### Crystals that contain calcium compared by elastic constant C12, Debye temperature and elastic constant C44

The table below gives the elastic constant C12, Debye temperature and elastic constant C44 of 6 crystals that contain calcium, calculated with PBEsol in VASP. One column is not a result of the calculations at all: the mean atomic mass is given by the formula.

```
crystal	C12 (GPa)	mean atomic mass (u)	elastic Debye temperature (K)	C44 (GPa)
NaCaP (P-62m)	24.38	31	441	34.75
CaSi2 (P4_132)	62.52	32	337	38.02
Ca2FeH6 (Fm-3m)	26.42	16	638	41.69
Ba2CaWO6 (Fm-3m)	61.72	59	428	53.43
CaZrO3 (cubic perovskite)	72.60	36	622	62.80
Ca3ZnO4 (Pm-3m)	67.68	31	625	75.63
```

On the whole, elastic constant C12 and elastic constant C44 move in the same direction here. Crystals with a higher elastic constant C12 mostly show a higher elastic constant C44. CaSi2 and Ca2FeH6 run against this: CaSi2 has the higher elastic constant C12 (62.52 GPa against 26.42 GPa), yet its elastic constant C44 is lower (38.02 GPa against 41.69 GPa).